Density, formation energy and lattice parameter a of crystals with the cubic perovskite structure

Values of density, formation energy and lattice parameter a for 13 crystals with the cubic perovskite structure follow. They were calculated with PBEsol in VASP.

| crystal | density (g/cm³) | formation energy (eV/atom) | a (Å) |
|---|---|---|---|
| NdIrO3 | 10.356 | −1.681 | 3.950 |
| AlInO3 | 6.336 | −1.955 | 3.678 |
| MgMnO3 | 4.282 | −1.789 | 3.668 |
| CaFeH3 | 3.946 | −0.402 | 3.466 |
| CsSnI3 | 4.495 | −1.106 | 6.159 |
| NdCrO3 | 7.454 | −2.749 | 3.789 |
| SrHfS3 | 5.075 | −1.726 | 4.912 |
| CdPbO3 | 8.370 | −0.504 | 4.178 |
| LuVO3 | 8.677 | −2.649 | 3.743 |
| GdTiO3 | 7.291 | −3.210 | 3.863 |
| RuBiO3 | 9.816 | −0.808 | 3.927 |
| TlGeI3 | 5.816 | −0.541 | 5.726 |
| SrCoO3 | 6.008 | −1.829 | 3.774 |

Across the table, formation energy and density vary without a clear relation. Of all entries, NdIrO3 has the highest density and CaFeH3 the lowest density, at 10.356 g/cm³ and 3.946 g/cm³. Mean density: 7.621 g/cm³ for the 9 crystals that contain oxygen, 4.833 g/cm³ for the rest.